Below are calculated mean nearest-neighbour distance and density of states near the Fermi level for 15 crystals that contain niobium. The calculations used r2SCAN+rVV10 and ran in VASP 6.6.1. The mean atomic mass is not a calculated result. It follows directly from each formula.

```
crystal     structure  mean atomic mass (u)  mean nearest-neighbour distance (Å)  DOS within 0.2 eV of the Fermi level (states/eV per atom)
Nb3Si           Pm-3n                    77                                 2.62                                                       1.27
NbTe2        P6_3/mmc                   116                                 2.80                                                       0.99
Nb2W2CN          P4mm                    97                                 2.18                                                       0.29
TaNbP2           Pmm2                    84                                 2.53                                                       0.16
NbO2           rutile                    42                                 2.00                                                       0.46
Nb3AlPtMo3       Pmm2                    99                                 2.60                                                       1.14
NbAg             Cmmm                   100                                 2.71                                                       0.72
NbAu3          P4/mmm                   171                                 2.88                                                       0.53
NbAs        rock salt                    84                                 2.63                                                       0.86
Nb3Pd            Cmmm                    96                                 2.78                                                       0.81
TaNb3N4          R-3m                    64                                 2.20                                                       0.45
TaNb2MoC2        P3m1                    81                                 2.17                                                       0.34
NbSi             Cmmm                    60                                 2.59                                                       0.48
NbRuMo2        P4/mmm                    96                                 2.73                                                       1.00
NbMoSe4            Cm                    84                                 2.55                                                       0.51
```

Nb3Si has the highest density of states near the Fermi level in the table, at 1.27 states/eV per atom. TaNbP2 has the lowest, at 0.16 states/eV per atom. Sort the crystals by density of states near the Fermi level, and the mean nearest-neighbour distance mostly climbs along with it.

Nb3Si and NbAu3 go against the trend. The density of states near the Fermi level is 1.27 states/eV per atom for Nb3Si and 0.53 states/eV per atom for NbAu3. But the mean nearest-neighbour distance is 2.62 Å for Nb3Si and 2.88 Å for NbAu3, so it is smaller for Nb3Si. NbO2 breaks the pattern too when set beside TaNbP2. It has the higher density of states near the Fermi level of the two, 0.46 states/eV per atom against 0.16 states/eV per atom. Its mean nearest-neighbour distance of 2.00 Å is still smaller than the 2.53 Å found for TaNbP2.